This table covers 10 crystals of space group Pm. The columns give band gap and mean nearest-neighbour distance, calculated with r2SCAN+rVV10 using VASP 6.6.1.

```
crystal	band gap (eV)	mean nearest-neighbour distance (Å)
W4Te3Se4S	0.981	2.549
HfSnTe2Se2	0.000	2.733
Sn2SeS3	1.323	2.594
Ge2BiSb3Se8	0.000	2.621
Ta3WTe7S	0.000	2.721
W3MoTe4Se4	0.000	2.615
PtReTe2Se2	0.000	2.554
Nb3WTe7S	0.000	2.722
Zr3WTe7Se	0.000	2.794
Ga6Sb3As2P	0.373	2.473
```

Crystals with a larger mean nearest-neighbour distance mostly have a smaller band gap. One exception involves Sn2SeS3 and Ga6Sb3As2P. Of the two, Sn2SeS3 has the larger mean nearest-neighbour distance, 2.594 Å to 2.473 Å. Its band gap, at 1.323 eV, is larger than the 0.373 eV of Ga6Sb3As2P. With a mean nearest-neighbour distance of 2.549 Å, W4Te3Se4S nearly matches PtReTe2Se2 at 2.554 Å. The band gap is 0.981 eV for W4Te3Se4S but 0.000 eV for PtReTe2Se2.

The calculations say nothing about whether each crystal can be made. Some are only known on paper.